# Computed Drude plasma energy and elastic constant C11 for crystals of three elements

The following table gives the Drude plasma energy and elastic constant C11 of 9 crystals of three elements, as calculated with PBEsol in the unnamed code.

```json
[
  {"crystal": "PtRhSi", "structure": "half-Heusler", "Drude plasma energy (eV)": 7.06, "C11 (GPa)": 436.19},
  {"crystal": "Al2CuIr", "structure": "Heusler", "Drude plasma energy (eV)": 7.19, "C11 (GPa)": 204.05},
  {"crystal": "TiVSi2", "structure": "P4/mmm", "Drude plasma energy (eV)": 3.51, "C11 (GPa)": 171.74},
  {"crystal": "NbRu3Si2", "structure": "P4/mmm", "Drude plasma energy (eV)": 5.79, "C11 (GPa)": 460.06},
  {"crystal": "Zr2PC", "structure": "P-3m1", "Drude plasma energy (eV)": 3.70, "C11 (GPa)": 297.06},
  {"crystal": "La3YN", "structure": "Pm-3m", "Drude plasma energy (eV)": 4.26, "C11 (GPa)": 94.56},
  {"crystal": "ZrTiC2", "structure": "P4/mmm", "Drude plasma energy (eV)": 3.35, "C11 (GPa)": 467.72},
  {"crystal": "TiTa2Ru3", "structure": "P-3m1", "Drude plasma energy (eV)": 5.09, "C11 (GPa)": 343.86},
  {"crystal": "NbAl2Ru3", "structure": "P4/mmm", "Drude plasma energy (eV)": 4.89, "C11 (GPa)": 403.44}
]
```

The elastic constant C11 was highest for ZrTiC2, at 467.72 GPa, and lowest for La3YN, at 94.56 GPa. Within this set of crystals, the Drude plasma energy and the elastic constant C11 showed no clear connection. Separating the 3 crystals that contain ruthenium from the others gave a mean elastic constant C11 of 402.45 GPa for the former and 278.55 GPa for the latter. The Drude plasma energy was almost equal for PtRhSi (7.06 eV) and Al2CuIr (7.19 eV), whereas the elastic constant C11 was 436.19 GPa for the former and 204.05 GPa for the latter.